## The work function and density of states near the Fermi level of films that contain silicon

The table below lists the work function and density of states near the Fermi level of 10 films that contain silicon, all calculated with r2SCAN in GPAW. We take the structures as relaxed with PBE, a separate method from the one behind the tabulated values.

```
crystal,crystal structure,film,work function (eV),DOS within 0.2 eV of the Fermi level (states/eV per atom)
CoSi2(111),–,"12 Å, Si at the surface",5.16,0.508
NiRuSi4(100),C2/m,6.3 Å,5.14,0.468
Si4GePb(11-20),P3m1,6.1 Å,4.64,0.244
Ni4Si3Ge(001),–,"11 Å, Ge at the surface",4.63,0.368
WSi2(001),–,"12 Å, Si at the surface",4.60,0.374
SiGeC(010),C2/m,6.9 Å,4.55,0.234
Ni2SiGe(010),Pmc2_1,17.3 Å,4.38,0.418
W2MoSi6(001),Fmmm,13.7 Å,4.26,0.373
ZrSi2(001),Cmcm,3.7 Å,4.23,0.484
HfTiSi2(010),P2_1/m,9.3 Å,3.75,0.416
```

We find no clear pattern linking the density of states near the Fermi level to the work function in this set.